### Computed minimum optical phonon frequency and effective hole mass: crystals that contain aluminium

Below are minimum optical phonon frequency and effective hole mass of 7 crystals that contain aluminium, all computed with r2SCAN using the unnamed plane-wave code.

| crystal | min. optical phonon at Γ (cm⁻¹) | hole mass (mₑ) |
|---|---|---|
| ScAlO3 (R-3c) | -202.47 | 0.94 |
| Lu2ScAlO6 (C2/m) | -61.71 | 1.30 |
| AlIn6Sb7 (R3) | 47.34 | 0.05 |
| AlGaInSb3 (Cm) | 50.01 | 0.11 |
| Al4AsP3 (R3m) | 74.59 | 0.36 |
| Sc2AlGaN4 (I-4) | 230.85 | 2.65 |
| AlN (wurtzite) | 249.59 | 0.70 |

Of all entries, AlN has the highest minimum optical phonon frequency, at 249.59 cm⁻¹, and ScAlO3 the lowest, at -202.47 cm⁻¹. No clear link between the effective hole mass and the minimum optical phonon frequency appears here. Negative frequencies in the table denote imaginary modes, so the structure is not stable in this form.